Here you find 10 films that contain beryllium with their mean nearest-neighbour distance and density of states near the Fermi level, all calculated with PBEsol using VASP.

| crystal | crystal structure | film | mean nearest-neighbour distance (Å) | DOS within 0.2 eV of the Fermi level (states/eV per atom) |
|---|---|---|---|---|
| Ta2Be(101) | I4/mcm | 7.5 Å | 2.4442 | 0.983 |
| Zr5Ti2Be3B5(11-20) | – | 8 Å, Ti at the surface | 2.1111 | 0.722 |
| Hf3Be2Sn5(11-20) | – | 8 Å, Be at the surface | 2.7965 | 0.722 |
| HfBeCo2(110) | – | 9 Å, Be at the surface | 2.3098 | 0.701 |
| ZnBeFe2Ni2Si2(110) | – | 8 Å, Zn at the surface | 2.2957 | 0.606 |
| BeOs4Si2Ge(110) | – | 8 Å, Ge at the surface | 2.4477 | 0.562 |
| BeGaFe2Ni2Si2(110) | – | 8 Å, Ga at the surface | 2.3005 | 0.521 |
| ZrBeB(11-20) | – | 8 Å, Be at the surface | 2.0822 | 0.489 |
| Be2B(111) | antifluorite | 10.6 Å | 1.9421 | 0.306 |
| BeAlB(110) | – | 9 Å, Al at the surface | 2.1040 | 0.110 |

Of all entries, Ta2Be(101) has the highest density of states near the Fermi level, at 0.983 states/eV per atom, and BeAlB(110) the lowest, at 0.110 states/eV per atom. A higher density of states near the Fermi level tends to come with a larger mean nearest-neighbour distance here, although the pattern is not strict. Not every pair fits. The mean nearest-neighbour distance of Zr5Ti2Be3B5(11-20) is smaller than that of BeOs4Si2Ge(110) (2.1111 Å against 2.4477 Å), although the density of states near the Fermi level of Zr5Ti2Be3B5(11-20) is higher (0.722 states/eV per atom against 0.562 states/eV per atom).